Calculated effective hole mass and effective electron mass of crystals of space group I4/mmm

This table presents the effective hole mass and effective electron mass of 15 crystals of space group I4/mmm. The values were computed with r2SCAN using VASP. The mean atomic mass given in the table is derived from the composition rather than from the calculations.

| crystal | hole mass (mₑ) | mean atomic mass (u) | electron mass (mₑ) |
|---|---|---|---|
| Ca2GeO4 | 1.284 | 31 | 0.44 |
| KCu2BN2 | 1.264 | 34 | 0.48 |
| Sr3Ti2O7 | 1.402 | 39 | 0.64 |
| BaBe2P2 | 0.224 | 43 | 0.52 |
| Cs2SiCl2F4 | 2.185 | 49 | 0.51 |
| ScAg3Cl4F2 | 2.149 | 55 | 0.59 |
| Sr2Ca2As2O | 0.479 | 60 | 0.33 |
| SrTa2Bi2O9 | 1.621 | 72 | 0.47 |
| Ca4CI4 | 0.475 | 76 | 0.18 |
| In2Pb3O6 | 1.381 | 86 | 0.49 |
| K2MgI4 | 1.257 | 87 | 0.64 |
| SnPb4Se2S3 | 0.142 | 120 | 0.15 |
| MgPb2TeSe2 | 0.270 | 121 | 0.20 |
| Pb4TeSe2S | 0.124 | 143 | 0.15 |
| Pb5Te4S | 0.132 | 158 | 0.23 |

Splitting the table into the 3 crystals that contain selenium and the remainder gives mean effective electron masses of 0.17 mₑ and 0.46 mₑ, respectively. A larger effective electron mass is usually accompanied by a larger effective hole mass in this table.

Not every pair follows the trend. BaBe2P2, whose effective electron mass is larger than that of Ca2GeO4 (0.52 mₑ versus 0.44 mₑ), has an effective hole mass of 0.224 mₑ, which is smaller than the 1.284 mₑ found for Ca2GeO4. K2MgI4 and SrTa2Bi2O9 also run against the tendency: the effective electron mass is larger for K2MgI4, at 0.64 mₑ compared with 0.47 mₑ, while the effective hole mass of K2MgI4, 1.257 mₑ, is smaller than that of SrTa2Bi2O9, 1.621 mₑ.